**Point defects in crystals that contain silicon: gap between filled and empty levels and maximum atomic spin moment**

Below are 8 point defects in crystals that contain silicon. For each, the gap between filled and empty levels and maximum atomic spin moment are given. The values come from HSE03 calculations in VASP. The geometries come from an earlier relaxation with r2SCAN.

| crystal | crystal structure | defect | gap between filled and empty levels (eV) | max. spin moment of an atom (μB) |
|---|---|---|---|---|
| Si3N4 | I-43d | Ga-doped, cell of 28 atoms | 0.00 | 0.08 |
| Si2GeSnO8 | Cmm2 | Si vacancy (site 1 of 2), cell of 23 atoms | 0.05 | 0.56 |
| SiGe5N8 | Pm | Ge vacancy (site 3 of 5), cell of 27 atoms | 0.23 | 0.62 |
| Mg4SiGeO8 | P3m1 | Mg vacancy (site 1 of 2), cell of 27 atoms | 0.24 | 0.39 |
| KAlSiO4 | P6_3 | 12.5% N | 0.59 | 0.58 |
| Si3Ge3N8 | Pm | Sb-doped, cell of 28 atoms | 0.71 | 0.22 |
| LiSi2N3 | Cmc2_1 | Si vacancy, cell of 35 atoms | 0.75 | 1.10 |
| TiSiC2 | P3m1 | 6.25% B | 0.83 | 0.38 |

In this table the gap between filled and empty levels and the maximum atomic spin moment show no clear relation.